Computed band gap and ionisation energy for films that contain magnesium

This table contains the band gap and ionisation energy of 9 films that contain magnesium. All values were obtained from calculations with RPBE in SIESTA 5.4.2. The crystal structures used in these calculations had previously been relaxed with PBE.

| crystal | crystal structure | film | band gap (eV) | ionisation energy (eV) |
|---|---|---|---|---|
| Mg2ZnCdS4(11-20) | P3m1 | 10.1 Å | 2.74 | 5.9 |
| Mg3Cd3Te2SeS3(10-10) | P31m | 13.0 Å | 2.04 | 5.8 |
| MgCdSe2(10-10) | P6_3mc | 3.7 Å | 2.53 | 5.7 |
| Mg2Cd2TeSe3(11-20) | P3m1 | 6.6 Å | 2.30 | 5.7 |
| MgTi2O5(001) | Cmcm | 15.2 Å | 2.14 | 5.7 |
| Mg2ZnHgTe4(11-20) | R3m | 4.6 Å | 2.50 | 5.5 |
| Mg2Zn2HgTe5(11-20) | R3m | 9.1 Å | 1.85 | 5.4 |
| MgZn4Te5(11-20) | R3m | 6.6 Å | 2.01 | 5.3 |
| KMgAs(100) | P4/nmm | 4.6 Å | 1.49 | 2.3 |

Among these crystals, the ionisation energy is highest for Mg2ZnCdS4(11-20) (5.9 eV) and lowest for KMgAs(100) (2.3 eV). On the whole, the band gap is larger where the ionisation energy is higher. Compared with Mg2ZnHgTe4(11-20), Mg3Cd3Te2SeS3(10-10) has the higher ionisation energy (5.8 eV against 5.5 eV) and nevertheless the smaller band gap (2.04 eV against 2.50 eV), contrary to the tendency.